Calculated density of states near the Fermi level, volume per atom, bulk modulus and formation energy for crystals that contain vanadium

We calculate the density of states near the Fermi level, volume per atom, bulk modulus and formation energy of 14 crystals that contain vanadium with r2SCAN, using the unnamed code, and collect the results below.

```
crystal,structure,DOS within 0.2 eV of the Fermi level (states/eV per atom),volume per atom (Å³),bulk modulus (GPa),formation energy (eV/atom)
VAu3,Cu3Au type,0.76,17.1,131.3,0.00
VCu3,P4/mmm,0.72,11.9,173.1,0.06
HfVB2,P4/mmm,0.36,11.9,192.3,-0.34
VWSi4,P4/mmm,0.29,13.0,209.6,-0.36
VWSi4,Cmmm,0.30,13.0,209.7,-0.36
VCoSi2,Pmmm,0.74,11.5,211.0,-0.27
ZrVWC2,R3m,0.30,12.2,239.5,-0.47
V2FeW,Heusler,0.39,13.0,250.4,0.03
VMoC,P3m1,0.47,11.6,259.5,-0.39
TaVMoC2,R3m,0.61,11.4,280.0,-0.47
HfNb2VN4,P-6m2,0.23,10.4,311.1,-1.36
TaNb2VC4,I-4m2,0.43,10.7,316.1,-0.64
NbVN2,Pmm2,0.11,9.7,331.9,-1.27
Ta2VN3,R32,0.04,10.1,353.8,-1.32
```

Crystals with a higher bulk modulus mostly have a smaller volume per atom. One exception is V2FeW compared with VCu3. Its bulk modulus is higher (250.4 GPa against 173.1 GPa), while its volume per atom is larger (13.0 Å³ against 11.9 Å³). VAu3 tops the table in volume per atom with 17.1 Å³. NbVN2 sits at the bottom with 9.7 Å³. For the 3 crystals that contain nitrogen, the volume per atom averages 10.1 Å³. The rest average 12.5 Å³.